We calculated the substitution energy, change in volume per atom and maximum gap near the Fermi level of 9 tin-doped crystals with rev-vdW-DF2 in VASP 6.6.1, and the table collects the results.

\begin{tabular}{lrrrrr}
\hline
crystal & crystal structure & defect & substitution energy (eV) & change in volume (\%) & max. gap near the Fermi level (eV) \\
\hline
BN & P-6m2 & Sn-doped, cell of 36 atoms & 6.8 & 18.1 & 2.835 \\
CrInCl2O2 & Pmm2 & Sn-doped, cell of 24 atoms & 1.0 & 5.2 & 0.252 \\
MnPS3 & C2/m & Sn-doped, cell of 30 atoms & 0.8 & 4.3 & 0.746 \\
WS2 & P6\_3/mmc & Sn-doped, cell of 24 atoms & 3.4 & 4.0 & 0.362 \\
ScAlSe3 & P3m1 & Sn-doped, cell of 35 atoms & 2.0 & 2.1 & 1.054 \\
GeSb2Te4 & R3m & Sn-doped, cell of 28 atoms & -0.4 & -0.5 & 0.208 \\
GeSb2S4 & R3m & Sn-doped, cell of 28 atoms & -0.4 & -0.6 & 0.202 \\
PbO & P4/nmm & Sn-doped, cell of 32 atoms & -0.5 & -0.8 & 1.168 \\
GeBi2Te4 & R-3m & Sn-doped, cell of 28 atoms & 0.1 & -1.2 & 0.355 \\
\hline
\end{tabular}

The change in volume per atom and the substitution energy tend to rise together: a larger change in volume per atom usually means a higher substitution energy. For Sn-doped CrInCl2O2 and Sn-doped WS2, the change in volume per atom is 5.2 % and 4.0 %, and the substitution energy is 1.0 eV and 3.4 eV. Here the crystal with the larger change in volume per atom has the lower substitution energy, against the tendency. The change in volume per atom ranges from -1.2 % for Sn-doped GeBi2Te4 to 18.1 % for Sn-doped BN. The 3 crystals that contain germanium have a mean change in volume per atom of -0.8 %, the others one of 5.5 %. The defects are neutral, and their energies refer to atoms exchanged with the pure elements.